The table below lists the electron affinity and ionisation energy of 8 sheets that contain germanium, all calculated with HSE06 in VASP. These calculations start from structures that had already been relaxed with PBE+D3(BJ).

| crystal | form | electron affinity (eV) | ionisation energy (eV) |
|---|---|---|---|
| GeAsSe | 2 layers | 3.702 | 6.14 |
| GaGeTe | 2 layers | 3.809 | 4.96 |
| Ge2CO2 | 4 layers | 5.568 | 8.40 |
| CrGeTe3 | single layer | 4.174 | 5.16 |
| GeSeS | 2 layers | 5.790 | 6.32 |
| ZrGeTe4 | single layer | 3.843 | 5.10 |
| MgGeBr6 | 2 layers | 5.393 | 7.93 |
| GeSn2Se6 | 2 layers | 5.338 | 6.31 |

If we order the crystals by electron affinity, the ionisation energy mostly increases along the list as well. Not every pair follows this. Although ZrGeTe4 has a larger electron affinity than GeAsSe (3.843 eV against 3.702 eV), its ionisation energy is lower (5.10 eV against 6.14 eV).

Of the crystals in the table, 3 contain tellurium. Their mean ionisation energy is 5.07 eV, compared with 7.02 eV for all the others. The highest ionisation energy in the table is that of Ge2CO2, at 8.40 eV. At the other end stands GaGeTe, with 4.96 eV.